# Calculated formation energy, density, volume per atom and density of states near the Fermi level of crystals of four elements

I run LDA calculations in VASP for 8 crystals of four elements, and the table shows the resulting formation energy, density, volume per atom and density of states near the Fermi level.

\begin{tabular}{lrrrrr}
\hline
crystal & structure & formation energy (eV/atom) & density (g/cm³) & volume per atom (Å³) & DOS within 0.2 eV of the Fermi level (states/eV per atom) \\
\hline
Ti2V2SiGe & P4mm & -0.68 & 5.877 & 14.0 & 0.55 \\
Cu2PBrN2 & P-6m2 & 0.47 & 6.535 & 11.3 & 0.26 \\
GaAgSO & R3m & -0.77 & 6.856 & 13.7 & 0.12 \\
LiAlPbBi2 & Pmmm & 0.17 & 7.309 & 29.9 & 0.52 \\
HfTi2N2O & I4mm & -2.39 & 8.839 & 10.0 & 0.47 \\
TiNb2CoCu6 & P4mm & 0.01 & 8.887 & 12.6 & 0.76 \\
LiZnAuSn & F-43m & -0.28 & 9.660 & 16.7 & 0.23 \\
MnAu3B2C2 & P-6m2 & 1.00 & 12.463 & 11.5 & 0.50 \\
\hline
\end{tabular}

I see no clear relation between the density of states near the Fermi level and the volume per atom in this table. The volume per atom is largest for LiAlPbBi2, at 29.9 Å³, and smallest for HfTi2N2O, at 10.0 Å³.